The table contains 10 crystals that contain phosphorus. For each crystal it shows the longitudinal speed of sound, Debye temperature and density, calculated with MACE-MPA-0 in MACE.

| crystal | structure | longitudinal speed of sound (km/s) | elastic Debye temperature (K) | density (g/cm³) |
|---|---|---|---|---|
| AlBPN | P3m1 | 8.75 | 724.1 | 2.93 |
| AlP | wurtzite | 8.03 | 521.4 | 2.31 |
| AlP3O9 | Cc | 7.34 | 661.2 | 2.76 |
| Al3In2As3P2 | Cm | 5.38 | 321.8 | 4.06 |
| MoP2 | Pa-3 | 5.34 | 206.8 | 4.82 |
| Li5PCl2 | P2/m | 5.12 | 318.0 | 1.54 |
| CdGeP2 | I-42d | 4.70 | 268.9 | 4.42 |
| Ga3In3As4P2 | C222 | 4.44 | 265.3 | 4.93 |
| In3As2P | C222 | 4.19 | 233.5 | 5.08 |
| In4Sb2AsP | Cm | 3.67 | 196.2 | 5.24 |

In general, the longitudinal speed of sound is higher where the Debye temperature is higher, although there are exceptions. The tendency does not hold for CdGeP2 and MoP2. For CdGeP2, the Debye temperature is 268.9 K and the longitudinal speed of sound is 4.70 km/s. For MoP2, they are 206.8 K and 5.34 km/s. So CdGeP2 has the higher Debye temperature but the lower longitudinal speed of sound. Of all crystals in the table, AlBPN has the highest Debye temperature and In4Sb2AsP the lowest. If we take the 4 crystals that contain aluminium, their average Debye temperature is 557.1 K. The remaining crystals average 248.1 K.